Crystals of space group Pmm2: density, formation energy and mean nearest-neighbour distance

The density, formation energy and mean nearest-neighbour distance were calculated for 8 crystals of space group Pmm2. The method is PBE. The program is VASP 6.6.1. The mean atomic mass is not a calculated result. It follows from the formula.

| crystal | density (g/cm³) | formation energy (eV/atom) | mean nearest-neighbour distance (Å) | mean atomic mass (u) |
|---|---|---|---|---|
| B4Sb3N | 5.82 | 0.54 | 1.937 | 52.82 |
| MoTeSe6 | 4.07 | 0.17 | 2.460 | 87.17 |
| Ni3Si2Ge | 6.86 | -0.35 | 2.347 | 50.81 |
| Ga6AsP5 | 4.21 | -0.40 | 2.390 | 54.01 |
| Cd3HgSe2S2 | 5.60 | -0.50 | 2.611 | 94.99 |
| MgCuSeS | 3.74 | -0.65 | 2.364 | 49.72 |
| CaZnAsI | 3.50 | -0.75 | 2.683 | 76.82 |
| YScO3 | 4.23 | -3.28 | 2.157 | 36.37 |

The mean nearest-neighbour distance is largest for CaZnAsI (2.683 Å) and smallest for B4Sb3N (1.937 Å). The mean nearest-neighbour distance and the mean atomic mass tend to rise together. A larger mean nearest-neighbour distance mostly goes with a higher mean atomic mass. One exception is MgCuSeS. It has a larger mean nearest-neighbour distance than B4Sb3N (2.364 Å against 1.937 Å), but a lower mean atomic mass (49.72 u against 52.82 u). Whether all of these crystals can be made is not settled by these calculations. Some are only on paper.